The table below gives the defect formation energy and density of states near the Fermi level for 9 tin vacancies. All numbers come from r2SCAN calculations run in VASP 6.6.1.

| crystal | crystal structure | defect | defect formation energy (eV) | DOS within 0.4 eV of the Fermi level (states/eV per atom) |
|---|---|---|---|---|
| Zr3Sn | Pm-3n | Sn vacancy, cell of 31 atoms | 4.412 | 1.227 |
| SiGe7Sn2 | Cm | Sn vacancy (next to 3 Ge and 1 Si), cell of 29 atoms | 2.877 | 0.211 |
| Ge2Sn | P3m1 | Sn vacancy (site 1 of 2), cell of 23 atoms | 2.792 | 0.235 |
| Ge5Sn | P3m1 | Sn vacancy, cell of 23 atoms | 2.695 | 0.218 |
| Si2Ge3Sn | P3m1 | Sn vacancy, cell of 23 atoms | 2.212 | 0.221 |
| GeSn | Pmma | Sn vacancy, cell of 31 atoms | 1.932 | 0.213 |
| Cu3Sn | P6_3/mmc | Sn vacancy, cell of 23 atoms | 1.501 | 0.261 |
| Sn4As3 | R-3m | Sn vacancy (3-fold site), cell of 27 atoms | 0.805 | 0.342 |
| Ag2AuSn | P4/mmm | Sn vacancy, cell of 31 atoms | 0.576 | 0.300 |

The highest defect formation energy in the table belongs to the Sn vacancy in Zr3Sn (4.412 eV). The lowest defect formation energy belongs to the Sn vacancy in Ag2AuSn (0.576 eV). I could not find a clear trend between the defect formation energy and the density of states near the Fermi level in this table. The defect energies assume exchange of atoms with the pure elements. The defects themselves are neutral.